# The band gap and surface energy of films that contain lithium

The band gap and surface energy of 10 films that contain lithium are listed below. They were computed with the unnamed code, using r2SCAN.

```
crystal         crystal structure    film  band gap (eV)  surface energy (J/m²)
Li2SnF6(10-10)              P-31m   8.7 Å          6.513                    0.4
LiNi2Sn(110)              Heusler   8.5 Å          0.000                    1.1
Li2HCl(11-20)                R-3m   8.3 Å          4.169                    0.3
LiLaTiO4(100)              P4/nmm   9.4 Å          2.720                    1.0
Li2ClF(11-20)                P3m1   7.1 Å          6.384                    0.1
Li2GaAu(110)                F-43m  10.9 Å          0.000                    0.9
LiTiO2(100)              I4_1/amd   8.1 Å          0.000                    1.1
Li2S(110)            antifluorite   6.1 Å          3.662                    0.6
LiGaAu(110)          half-Heusler   6.4 Å          0.000                    0.7
LiCuS(11-20)             P6_3/mmc   5.8 Å          2.288                    0.7
```

In most cases, a larger band gap goes with a lower surface energy. LiLaTiO4(100) and LiGaAu(110) go against this tendency. The band gap of LiLaTiO4(100) is larger, 2.720 eV against 0.000 eV. Yet its surface energy is higher, 1.0 J/m² against 0.7 J/m².